Net spin moment per atom, band gap and mean nearest-neighbour distance of crystals of space group R-3m that contain oxygen

What follows is a table of 9 crystals of space group R-3m that contain oxygen together with their net spin moment per atom, band gap and mean nearest-neighbour distance, each value calculated with PBE in CP2K 2026.2.

```
crystal  net moment per atom (μB)  band gap (eV)  mean nearest-neighbour distance (Å)
FeO                         0.000          0.000                                2.151
CaTi4O8                     0.098          0.000                                2.037
NaCrO2                      0.750          1.703                                2.122
HfVO4                       0.167          0.000                                2.088
NiO                         0.000          1.157                                2.103
LiNiO2                      0.250          0.000                                2.014
NaNiO2                      0.250          0.000                                2.091
MgCuO2                      0.250          0.000                                2.137
MnCdO2                      1.242          0.000                                2.274
```

Among all entries, MnCdO2 shows the largest mean nearest-neighbour distance and LiNiO2 the smallest mean nearest-neighbour distance, with values of 2.274 Å and 2.014 Å respectively. Within this set of crystals, the mean nearest-neighbour distance does not depend on the net spin moment per atom in any evident manner.